For 7 crystals that contain tellurium, the net spin moments per atom given below were obtained from HSEsol calculations performed in the unnamed plane-wave code. Before these calculations, all structures were relaxed with rVV10. The mean atomic mass requires no calculation, since it is fixed by the chemical formula.

```
crystal	structure	net moment per atom (μB)	mean atomic mass (u)
V2Ge2Te5	P3m1	0.50	98.35
VPtTe4	P2/m	0.30	126.07
VGe2SbTe5	P3m1	0.22	106.22
ReMoTe4	P-6m2	0.17	132.09
VMoTe3S	P3m1	0.17	93.63
TaVSn2TeSeS6	P3m1	0.13	72.35
HfVPd3Te10	Cm	0.07	121.65
```

The smallest net spin moment per atom in the table is that of HfVPd3Te10 (0.07 μB), and the largest net spin moment per atom is that of V2Ge2Te5 (0.50 μB). Within the present data, the mean atomic mass gives no clear indication of the net spin moment per atom.